For this exercise I calculated the minimum direct gap and formation energy of 15 crystals of space group P-3m1 with rev-vdW-DF2, running VASP, and collected the results in the table below. The mean atomic mass column is taken from the formula, not from the calculations.

```
crystal     minimum direct gap (eV)  formation energy (eV/atom)  mean atomic mass (u)
Sc2GeSb2S7                      0.8                      -1.030                  52.5
HfPtS4                          1.2                      -1.101                  83.6
GaInSe2                         0.3                      -0.498                  85.6
Pb3Te2Se                        0.6                      -0.450                 159.3
Sn5Se6S4                        0.6                      -0.399                  79.7
MoTeSe                          1.2                      -0.442                 100.8
Ca2Bi2Se5                       0.8                      -1.136                  99.2
In2Ge2S5                        0.8                      -0.516                  59.5
ZrPtS4                          1.0                      -1.091                  69.1
Ge2Sb2S5                        0.4                      -0.354                  61.0
ZnHgS2                          0.5                      -0.370                  82.5
Sc4CdTe7                        1.0                      -1.029                  98.8
Zn3H4O5                         1.8                      -1.242                  23.3
Cd2Bi2Se5                       0.3                      -0.444                 115.3
CdH2O2                          2.0                      -1.106                  29.3
```

A higher formation energy tends to come with a smaller minimum direct gap here, although the pattern is not strict. Among the exceptions I count MoTeSe and Sc2GeSb2S7. Here the crystal with the higher formation energy, MoTeSe (-0.442 eV/atom against -1.030 eV/atom), has the larger minimum direct gap (1.2 eV against 0.8 eV). Sn5Se6S4 and GaInSe2 do not follow the tendency either: Sn5Se6S4 has the higher formation energy (-0.399 eV/atom against -0.498 eV/atom), yet its minimum direct gap is larger (0.6 eV against 0.3 eV). If I take only the 6 crystals that contain selenium, the mean formation energy is -0.561 eV/atom. Without them it is -0.871 eV/atom. A similar formation energy does not guarantee a similar minimum direct gap. For HfPtS4 I get -1.101 eV/atom and 1.2 eV, for CdH2O2 -1.106 eV/atom and 2.0 eV.